**Maximum atomic spin moment and formation energy of crystals of space group Cmmm: calculated values**

The table lists 9 crystals of space group Cmmm together with their maximum atomic spin moment and formation energy. All values were calculated with PBEsol in GPAW.

| crystal | max. spin moment of an atom (μB) | formation energy (eV/atom) |
|---|---|---|
| FeNi7 | 2.72 | -0.032 |
| MnAg3 | 3.73 | 0.236 |
| Fe9AuSn2 | 2.37 | 0.078 |
| Sc3AlFe2O9 | 1.06 | -2.248 |
| Zr2InFeCo | 1.52 | -0.316 |
| Mn2AlB2 | 0.35 | -0.506 |
| Fe3Co4Pt | 2.74 | -0.020 |
| TaVO4 | 1.63 | -2.593 |
| Mn2Ni9Pt | 3.02 | -0.055 |

The highest formation energy in the table belongs to MnAg3, at 0.236 eV/atom. The lowest belongs to TaVO4, at -2.593 eV/atom. Compare any two crystals in the table. In most cases, the one with the higher formation energy also has the larger maximum atomic spin moment. Fe9AuSn2 and Mn2Ni9Pt run against this tendency. Although Fe9AuSn2 has the higher formation energy (0.078 eV/atom, compared with -0.055 eV/atom for Mn2Ni9Pt), its maximum atomic spin moment of 2.37 μB is smaller than the 3.02 μB of Mn2Ni9Pt.